## Calculated minimum direct gaps for crystals of space group P4/mmm that contain oxygen

Listed are 6 crystals of space group P4/mmm that contain oxygen with their minimum direct gaps, as calculated in PySCF with RPBE. The structures used here came from an earlier relaxation with PBEsol. The mean atomic mass needed no calculation beyond the formula.

```
crystal	minimum direct gap (eV)	mean atomic mass (u)
HfTiPb2O6	2.338	74
TiSnPb2O6	2.187	68
ZrHfSn2O6	1.768	60
SrTi2PbO6	1.544	49
BaTi2PbO6	1.534	54
ZrTiSn2O6	1.199	47
```

Where the mean atomic mass was higher, the minimum direct gap was mostly larger too. Against this tendency, BaTi2PbO6 had a higher mean atomic mass than SrTi2PbO6 (54 u and 49 u) but a smaller minimum direct gap (1.534 eV and 1.544 eV).